## Crystals of space group I4_1/amd: Poisson's ratio and minimum optical phonon frequency

Let us work through a set of 11 crystals of space group I4_1/amd. Their Poisson's ratio and minimum optical phonon frequency were calculated with UPET at the PET-OMAD-S level and are listed below.

| crystal | Poisson's ratio | min. optical phonon at Γ (cm⁻¹) |
|---|---|---|
| WB | 0.2584 | 118.36 |
| CaCrO4 | 0.3168 | 56.46 |
| YTaO4 | 0.3597 | 75.35 |
| YVS4 | 0.3615 | −31.92 |
| HfO2 | 0.4257 | 108.20 |
| CrB | 0.2063 | 184.82 |
| HfNbC2 | 0.2445 | 159.71 |
| MoB | 0.2431 | 152.29 |
| NbAl | 0.3157 | 144.42 |
| LiInO2 | 0.2603 | 137.54 |
| Si | 0.3178 | 139.30 |

If we sort by minimum optical phonon frequency, CrB comes out on top with 184.82 cm⁻¹ and YVS4 ends up last with −31.92 cm⁻¹. Comparing the columns, crystals with a higher minimum optical phonon frequency mostly have a lower Poisson's ratio.

An exception appears with HfO2 and CaCrO4. Although HfO2 has the higher minimum optical phonon frequency (108.20 cm⁻¹ against 56.46 cm⁻¹), its Poisson's ratio of 0.4257 is higher than the 0.3168 of CaCrO4. The same kind of exception turns up again for NbAl and WB. Here NbAl has the higher minimum optical phonon frequency, 144.42 cm⁻¹ against 118.36 cm⁻¹ for WB, yet its Poisson's ratio of 0.3157 is higher than the 0.2584 found for WB. Going down the group in the series CrB 184.82 cm⁻¹, MoB 152.29 cm⁻¹, WB 118.36 cm⁻¹, the minimum optical phonon frequency drops steadily from one crystal to the next. If we pick out the 3 crystals that contain boron, their mean minimum optical phonon frequency is 151.82 cm⁻¹, compared with 98.63 cm⁻¹ for the remaining ones. Look at the signs in the phonon table. Any negative entry is how an imaginary frequency is written, and an imaginary frequency tells us the structure is not stable in this form.